Volume per atom, bulk modulus and elastic constant C11 of crystals of space group P3m1 that contain copper

The table below lists the volume per atom, bulk modulus and elastic constant C11 of 10 crystals of space group P3m1 that contain copper, all calculated with EAM in LAMMPS.

| crystal | volume per atom (Å³) | bulk modulus (GPa) | C11 (GPa) |
|---|---|---|---|
| CuAgPt | 14.37 | 147.45 | 256.2 |
| Co7Cu3 | 11.33 | 158.96 | 248.2 |
| TiCuAg2 | 16.34 | 107.74 | 154.7 |
| Co9Cu5 | 11.38 | 153.71 | 243.2 |
| CoNi3Cu8Ag4 | 13.32 | 121.09 | 153.3 |
| Al6NiCuPt2 | 15.84 | 86.65 | 105.7 |
| Co5Ni2Cu | 11.18 | 168.23 | 268.0 |
| Co6Ni5Cu | 11.13 | 166.45 | 275.5 |
| CoCuAu | 13.60 | 146.57 | 213.7 |
| Co5CuAg2 | 12.92 | 144.81 | 210.2 |

The bulk modulus is highest for Co5Ni2Cu, at 168.23 GPa, and lowest for Al6NiCuPt2, at 86.65 GPa. As a rule, though not without exceptions, a higher bulk modulus goes together with a higher elastic constant C11 in this table. Co7Cu3 and CuAgPt go against this tendency. Co7Cu3 has the higher bulk modulus (158.96 GPa against 147.45 GPa), yet its elastic constant C11 is lower: 248.2 GPa against 256.2 GPa.